## Computed values of density of states near the Fermi level, formation energy and density for crystals of two elements

The table below lists the density of states near the Fermi level, formation energy and density of 14 crystals of two elements, calculated with r2SCAN in the unnamed code. The mean atomic mass listed in the table is not a calculated result. It follows directly from the chemical formula.

| crystal | structure | mean atomic mass (u) | DOS within 0.2 eV of the Fermi level (states/eV per atom) | formation energy (eV/atom) | density (g/cm³) |
|---|---|---|---|---|---|
| CaPt2 | cubic Laves | 143.4 | 0.65 | −1.026 | 12.8 |
| Ta3Pt | Pm-3n | 184.5 | 1.12 | −0.456 | 17.8 |
| Ti2Sn | P6_3/mmc | 71.5 | 0.47 | −0.381 | 6.5 |
| NiS | rock salt | 45.4 | 0.63 | −0.334 | 5.8 |
| TaNi2 | I4/mmm | 99.4 | 0.39 | −0.317 | 12.8 |
| Nb3Rh | Pm-3n | 95.4 | 0.64 | −0.316 | 9.3 |
| Al6Ru | R-3 | 37.6 | 0.25 | −0.297 | 4.2 |
| Cu4Pd | I4/m | 72.1 | 0.30 | −0.071 | 9.8 |
| Nb2W3 | R-3m | 147.5 | 0.43 | −0.061 | 14.7 |
| AlW7 | Cmmm | 164.2 | 0.41 | 0.002 | 17.3 |
| In3Cu2 | P-3m1 | 94.3 | 0.36 | 0.013 | 8.1 |
| Al3Hg | P-6m2 | 70.4 | 0.32 | 0.152 | 6.5 |
| Si7C3 | R3m | 23.3 | 0.16 | 0.203 | 2.8 |
| RuW3 | Cu3Au type | 163.1 | 0.91 | 0.303 | 17.5 |

Ta3Pt shows the highest density of states near the Fermi level, 1.12 states/eV per atom, whereas Si7C3 shows the lowest, 0.16 states/eV per atom. Crystals with a higher mean atomic mass tend to have a higher density of states near the Fermi level as well.

Comparing TaNi2 with NiS gives a counterexample. The mean atomic mass is higher for TaNi2 (99.4 u against 45.4 u), while the density of states near the Fermi level is lower (0.39 states/eV per atom against 0.63 states/eV per atom). A similar mean atomic mass does not imply a similar density of states near the Fermi level: AlW7 (164.2 u) and RuW3 (163.1 u) have values of the density of states near the Fermi level of 0.41 states/eV per atom and 0.91 states/eV per atom.